# Calculated surface energy and mean nearest-neighbour distance of films with (100) faces

Each of the 15 films with (100) faces in the table has its surface energy and mean nearest-neighbour distance from a calculation with PET-OMAD-S, run in UPET.

```
crystal	crystal structure	film	surface energy (J/m²)	mean nearest-neighbour distance (Å)
CsCSN(100)	Pnma	8.2 Å	0.09	1.7781
GaAlN2(100)	Pmn2_1	6.3 Å	2.06	1.8406
ZrTiO4(100)	C2/m	15.2 Å	1.19	1.9619
HfO2(100)	Pca2_1	7.8 Å	1.43	1.9868
Ti2SiC(100)	Imm2	7.3 Å	2.34	2.0797
Sc4AlN5(100)	C2/m	13.6 Å	3.42	2.0864
ZrHfN2(100)	Pmmn	9.4 Å	2.53	2.1583
FeTeSe(100)	Pmn2_1	7.5 Å	1.08	2.3028
WP2(100)	C2/m	11.2 Å	1.70	2.3973
Al4CuRh(100)	I422	6.0 Å	1.69	2.4570
Al4CuPt(100)	I422	6.0 Å	1.48	2.4885
HfTiSi2(100)	Pmn2_1	7.4 Å	2.08	2.4937
ZrSiTe(100)	P4/nmm	9.3 Å	1.47	2.7231
Pb5Te2Se3(100)	C2/m	6.4 Å	0.49	2.8383
InTe(100)	C2/m	11.5 Å	0.42	2.9333
```

Of all entries, Sc4AlN5(100) shows the highest surface energy and CsCSN(100) the lowest surface energy. Knowing the surface energy of a crystal here says little about its mean nearest-neighbour distance. For GaAlN2(100) and HfTiSi2(100), the surface energies almost match at 2.06 J/m² and 2.08 J/m², yet the mean nearest-neighbour distances are clearly apart, 1.8406 Å against 2.4937 Å. Averaged over the 4 crystals that contain tellurium, the surface energy is 0.86 J/m². For the remaining crystals it is 1.82 J/m².